Silver vacancies: outward shift of the neighbours and maximum shift of a host atom

We calculate the outward shift of the neighbours and maximum shift of a host atom of 11 silver vacancies with r2SCAN, using the unnamed code, and collect the results in the table below.

| crystal | crystal structure | defect | mean outward shift of neighbours (Å) | max. shift of a host atom (Å) |
|---|---|---|---|---|
| BaAgBi | P6_3/mmc | Ag vacancy, cell of 23 atoms | -0.05 | 0.054 |
| Ag3Au | I4/mmm | Ag vacancy (site 2 of 2), cell of 31 atoms | -0.04 | 0.057 |
| GaAgO2 | P3m1 | Ag vacancy, cell of 35 atoms | -0.04 | 0.068 |
| NiAg2Sn | P4/nmm | Ag vacancy (13-fold site), cell of 31 atoms | -0.05 | 0.070 |
| Ag2O | CdI2 type | Ag vacancy, cell of 26 atoms | 0.12 | 0.117 |
| In2Ag3Au3 | Pmm2 | Ag vacancy (site 1 of 3), cell of 31 atoms | -0.05 | 0.126 |
| In4CuAg | I422 | Ag vacancy, cell of 23 atoms | -0.11 | 0.146 |
| Cu3AgO2 | R-3m | Ag vacancy, cell of 23 atoms | -0.21 | 0.209 |
| CuAgHgGeTe4 | I-4 | Ag vacancy, cell of 31 atoms | -0.19 | 0.213 |
| Ag2GeO3 | Pmmn | Ag vacancy, cell of 23 atoms | 0.12 | 0.283 |
| Ag6TeO6 | R-3 | Ag vacancy, cell of 25 atoms | 0.00 | 0.791 |

No consistent trend links the maximum shift of a host atom to the outward shift of the neighbours among the crystals listed. Separating the 5 crystals that contain oxygen from the rest gives mean values of maximum shift of a host atom of 0.294 Å and 0.111 Å, respectively. The largest maximum shift of a host atom belongs to the Ag vacancy in Ag6TeO6, with 0.791 Å. At the other end, the maximum shift of a host atom of the Ag vacancy in BaAgBi is smallest, with 0.054 Å.